Below are the lattice parameter a and density of 13 crystals with the bcc structure, all calculated with r2SCAN+rVV10 in VASP.

```
crystal  a (Å)  density (g/cm³)
Cr        2.83              7.6
Fe        2.86              8.0
Ru        3.03             12.1
Rh        3.04             12.2
Ir        3.09             21.7
Pt        3.13             21.0
Mo        3.15             10.2
Al        3.18              2.8
Ti        3.25              4.6
Au        3.26             18.8
Nb        3.29              8.6
Ta        3.30             16.7
Hf        3.53             13.5
```

As far as this table goes, knowing the lattice parameter a tells you little about the density.